We calculated the band gaps of 10 crystals that contain chlorine with TASK in GPAW, and the table collects the results. Before these calculations, the crystal structures had been relaxed with PBEsol. Unlike the other columns, the mean atomic mass comes directly from the formula, not from the calculations.

| crystal | structure | band gap (eV) | mean atomic mass (u) |
|---|---|---|---|
| Rb2CuSbCl6 | P-3m1 | 2.373 | 56.89 |
| AgCl | rock salt | 2.433 | 71.66 |
| AgCl | wurtzite | 2.834 | 71.66 |
| SrCdAsCl | Pmm2 | 0.000 | 77.60 |
| Cs2TiCl6 | Fm-3m | 2.966 | 58.49 |
| Cs2PtCl6 | Fm-3m | 2.583 | 74.84 |
| SrCl2 | fluorite | 7.794 | 52.84 |
| K2PtCl6 | Fm-3m | 2.357 | 54.00 |
| Rb2PtCl6 | Fm-3m | 2.445 | 64.30 |
| Tl2BrCl | P4/mmm | 3.698 | 131.03 |

Among these crystals, SrCdAsCl has the smallest band gap, 0.000 eV, while that of SrCl2 is largest, 7.794 eV. The mean atomic mass does not follow the band gap in any clear way here. Replacing one element by the next one down its group raises the band gap each time: K2PtCl6 2.357 eV, Rb2PtCl6 2.445 eV, Cs2PtCl6 2.583 eV.